# Densities computed for crystals that contain nitrogen

I calculated the densities of 16 crystals that contain nitrogen with PBE, using VASP, and the values are collected in the table below. The column with the mean atomic mass is taken from the formula, not from the calculations.

\begin{tabular}{lrr}
\hline
crystal & density (g/cm³) & mean atomic mass (u) \\
\hline
Al5In3N8 (Cm) & 4.9 & 37 \\
Al3Ga3In2N8 (Cm) & 5.3 & 39 \\
AlGaAsN (P-6m2) & 4.4 & 46 \\
Sc3InN4 (I4/mmm) & 5.3 & 38 \\
Hf8C5N (C222) & 12.6 & 107 \\
YScGaN3 (Pm) & 5.5 & 41 \\
YAl2In2N5 (Cm) & 5.2 & 44 \\
Hf4CN2 (I4/mmm) & 13.1 & 108 \\
Al2GaN3 (R3) & 4.2 & 28 \\
Li2PbSbN (P4/mmm) & 6.5 & 71 \\
AlGaIn5N7 (R3m) & 6.2 & 55 \\
WMo7N8 (Cm) & 9.9 & 60 \\
ZrCdSbN (P3m1) & 5.6 & 85 \\
Cd2Cu2N (P4/mmm) & 7.5 & 73 \\
Al2GaInN4 (Ama2) & 5.1 & 37 \\
Al3Ga2As3N2 (Cm) & 4.5 & 47 \\
\hline
\end{tabular}

The spread in density is set by Hf4CN2, at 13.1 g/cm³, and Al2GaN3, at 4.2 g/cm³. There is a loose tendency for crystals with a higher mean atomic mass to have a higher density too. Compare Al3Ga2As3N2 with Sc3InN4. The mean atomic mass of Al3Ga2As3N2 is 47 u, that of Sc3InN4 38 u, but the density of Al3Ga2As3N2, 4.5 g/cm³, is lower than that of Sc3InN4, 5.3 g/cm³. I should explain why Al3Ga2As3N2 is less dense than Sc3InN4 when its atoms are heavier. Its volume per atom is 17.548 Å³, compared with 11.931 Å³ for Sc3InN4, and that outweighs the extra mass. AlGaAsN and Al3Ga3In2N8 likewise do not fit. Although the mean atomic mass of AlGaAsN is higher (46 u versus 39 u), AlGaAsN has a density of 4.4 g/cm³, which is lower than the 5.3 g/cm³ I got for Al3Ga3In2N8. For AlGaAsN the volume per atom is 17.374 Å³, against 12.340 Å³ for Al3Ga3In2N8. That is what makes AlGaAsN less dense, even with its heavier atoms.